The table below contains 10 crystals of space group P6_3mc, together with their volume per atom, density and band gap as calculated in the unnamed code with PBE.

| crystal | volume per atom (Å³) | density (g/cm³) | band gap (eV) |
|---|---|---|---|
| Si2GeC3 | 11.1 | 4.125 | 2.3 |
| TiAl2N3 | 11.2 | 3.541 | 0.0 |
| HfAl2N3 | 12.2 | 6.233 | 0.0 |
| MgO | 12.2 | 2.732 | 3.5 |
| ZrAl2N3 | 12.3 | 4.200 | 0.0 |
| Hf2AlN3 | 13.6 | 8.662 | 0.0 |
| AlB2As3 | 16.9 | 4.482 | 0.2 |
| W2Se | 18.5 | 13.372 | 0.0 |
| Al2GaP3 | 20.9 | 2.873 | 1.5 |
| AlGa2As3 | 23.6 | 4.580 | 0.5 |

The band gap broadly runs against the density: where the density is higher, the band gap is mostly smaller. One exception concerns AlGa2As3 and TiAl2N3. The density is higher for AlGa2As3 (4.580 g/cm³) than for TiAl2N3 (3.541 g/cm³), while the band gap of AlGa2As3, at 0.5 eV, is larger than that of TiAl2N3, at 0.0 eV.